Calculated values (MACE-MPA-0, MACE) of the density, maximum zone-centre phonon frequency without LO shift, minimum optical phonon frequency and volume per atom are tabulated for 12 crystals of space group Pm.

<table>
<tr><th>crystal</th><th>density (g/cm³)</th><th>max. phonon at Γ, no LO shift (cm⁻¹)</th><th>min. optical phonon at Γ (cm⁻¹)</th><th>volume per atom (Å³)</th></tr>
<tr><td>Li4Mg2SiGeO8</td><td>2.883</td><td>852.2</td><td>128.0</td><td>10.984</td></tr>
<tr><td>NbSi2GeO8</td><td>5.061</td><td>848.6</td><td>138.1</td><td>9.562</td></tr>
<tr><td>AlIn5As5N</td><td>5.357</td><td>477.3</td><td>−226.6</td><td>25.565</td></tr>
<tr><td>Ge2SnN4</td><td>5.390</td><td>806.3</td><td>71.6</td><td>14.082</td></tr>
<tr><td>Ni7PdSi8</td><td>6.202</td><td>386.1</td><td>106.4</td><td>12.416</td></tr>
<tr><td>TaBiSb2O10</td><td>6.237</td><td>850.6</td><td>−104.6</td><td>15.090</td></tr>
<tr><td>CoNi3Si3Ge</td><td>6.595</td><td>365.1</td><td>134.4</td><td>12.334</td></tr>
<tr><td>ZrTaSi2</td><td>8.320</td><td>412.0</td><td>69.2</td><td>16.383</td></tr>
<tr><td>Hf2NbWO8</td><td>8.321</td><td>695.2</td><td>−143.7</td><td>12.667</td></tr>
<tr><td>Co2PtIrSi4</td><td>9.618</td><td>400.3</td><td>86.8</td><td>13.327</td></tr>
<tr><td>Hf2Ta3NbC6</td><td>12.717</td><td>662.1</td><td>101.4</td><td>11.586</td></tr>
<tr><td>Pt3IrSi2Ge2</td><td>12.877</td><td>363.6</td><td>43.0</td><td>15.780</td></tr>
</table>

AlIn5As5N has the largest volume per atom (25.565 Å³) and NbSi2GeO8 the smallest volume per atom (9.562 Å³). A higher minimum optical phonon frequency tends to go with a smaller volume per atom, though not in every case. Against the tendency, the volume per atom of ZrTaSi2 is larger than that of Hf2NbWO8 (16.383 Å³ against 12.667 Å³), although ZrTaSi2 has the higher minimum optical phonon frequency (69.2 cm⁻¹ against −143.7 cm⁻¹). The 3 crystals that contain niobium have a mean volume per atom of 11.272 Å³, the others one of 15.107 Å³.

A negative value in the phonon frequency table is to be read as an imaginary frequency. This means the structure is not stable as given.